Computed density and lattice parameter a of crystals with the spinel structure

For 6 crystals with the spinel structure, density and lattice parameter a were calculated with r2SCAN+D3(BJ)-ATM in the unnamed code. The table sums up what came out. Mean atomic mass is listed for reference only. It comes from the formula, not from the calculations.

| crystal | mean atomic mass (u) | density (g/cm³) | a (Å) |
|---|---|---|---|
| MgAl2O4 | 20 | 3.60 | 8.0668 |
| ZnAl2O4 | 26 | 4.65 | 8.0628 |
| Mg2SnO4 | 33 | 4.91 | 8.5516 |
| ZnGa2O4 | 38 | 6.22 | 8.3130 |
| Zn2SnO4 | 45 | 6.50 | 8.6215 |
| Y2CdS4 | 60 | 3.95 | 11.2070 |

Sorting by mean atomic mass mostly sorts by lattice parameter a as well: crystals with a higher mean atomic mass generally show a larger lattice parameter a. ZnAl2O4 goes against this: its mean atomic mass is higher than that of MgAl2O4 (26 u against 20 u), yet its lattice parameter a is smaller (8.0628 Å against 8.0668 Å).